# Crystals of space group P6_3/mmc and their calculated maximum atomic spin moment, volume per atom and formation energy

Using PBE in VASP 6.6.1, we obtain the maximum atomic spin moment, volume per atom and formation energy of 9 crystals of space group P6_3/mmc. The table below lists the results.

| crystal | max. spin moment of an atom (μB) | volume per atom (Å³) | formation energy (eV/atom) |
|---|---|---|---|
| Ta2NiP2 | 0.0 | 14.6 | −0.570 |
| SrMn9P5 | 1.6 | 13.4 | −0.516 |
| Nb2Ni3Ge | 0.5 | 13.6 | −0.336 |
| Sc2Fe3Ru | 1.7 | 14.6 | −0.310 |
| Ta2FeTc3 | 1.6 | 15.3 | −0.160 |
| Cr3BeAl9 | 0.0 | 14.5 | −0.147 |
| Hf9CoW4 | 0.0 | 19.8 | −0.145 |
| Fe6Sn4C | 1.5 | 14.9 | 0.011 |
| Sr3AlCo8 | 1.8 | 16.7 | 0.217 |

In most cases, a crystal with a higher formation energy also has a larger volume per atom. Compared with Ta2NiP2, Nb2Ni3Ge has a higher formation energy, −0.336 eV/atom against −0.570 eV/atom, but a volume per atom that is smaller, 13.6 Å³ against 14.6 Å³. With −0.147 eV/atom and −0.145 eV/atom, the formation energy of Cr3BeAl9 and Hf9CoW4 is almost equal, while the volume per atom is 14.5 Å³ for Cr3BeAl9 and 19.8 Å³ for Hf9CoW4. Hf9CoW4 has the largest volume per atom in the table, 19.8 Å³, and SrMn9P5 has the smallest, 13.4 Å³.